The mean nearest-neighbour distance and formation energy of 9 crystals that contain germanium are given in the table below. None of these values is measured: each was calculated with PET-OMat-S in UPET 0.3.1.

| crystal | structure | mean nearest-neighbour distance (Å) | formation energy (eV/atom) |
|---|---|---|---|
| GeSnC2 | P3m1 | 1.984 | 0.775 |
| Si3GeC2 | C222_1 | 2.004 | 0.159 |
| Si11Ge | C2 | 2.370 | 0.005 |
| Mn5Ge3 | P6_3/mcm | 2.465 | -0.129 |
| CrGe2SeS2 | Immm | 2.640 | -0.228 |
| TaSiGe | C2 | 2.619 | -0.326 |
| Pt2SiGe | Cm | 2.460 | -0.557 |
| HoRu2Ge2 | I4/mmm | 2.598 | -0.621 |
| YAlGe | Cmcm | 2.805 | -0.660 |

The data suggest that the formation energy tends to decrease as the mean nearest-neighbour distance increases, even if not every crystal follows this. CrGe2SeS2 goes against this. Its mean nearest-neighbour distance is larger than that of Pt2SiGe (2.640 Å against 2.460 Å), yet its formation energy is higher (-0.228 eV/atom against -0.557 eV/atom).